**Computed values of Debye temperature, elastic constant C13 and formation energy for crystals of space group R-3m**

Listed below are 8 crystals of space group R-3m with their Debye temperature, elastic constant C13 and formation energy. The values were calculated in UPET at the PET-OMAD-S level. No calculation was needed for the mean atomic mass, which followed from the formula.

| crystal | mean atomic mass (u) | elastic Debye temperature (K) | C13 (GPa) | formation energy (eV/atom) |
|---|---|---|---|---|
| NaSbTe2 | 100.0 | 183.81 | 19 | -0.4313 |
| Na4TlBrCl4 | 51.8 | 216.93 | 17 | -1.6151 |
| CdPbS2 | 95.9 | 225.66 | 53 | -0.5448 |
| NbMo3 | 95.2 | 379.43 | 193 | -0.0561 |
| VMoN2 | 43.7 | 518.03 | 303 | -0.7250 |
| YZrN2 | 52.0 | 645.17 | 111 | -1.9638 |
| YScAl2N4 | 30.5 | 768.31 | 81 | -1.5126 |
| Sc6GaN7 | 31.3 | 774.38 | 84 | -1.8199 |

The calculated Debye temperature was highest for Sc6GaN7 (774.38 K) and lowest for NaSbTe2 (183.81 K). In most cases, a higher mean atomic mass went with a lower Debye temperature.

The tendency did not hold for NbMo3 and Na4TlBrCl4. NbMo3 had a mean atomic mass of 95.2 u and a Debye temperature of 379.43 K, while Na4TlBrCl4 had 51.8 u and 216.93 K, so the higher mean atomic mass came with the higher Debye temperature. Of the crystals in the table, 4 contain nitrogen. Their Debye temperature averaged 676.47 K, whereas the others averaged 251.46 K.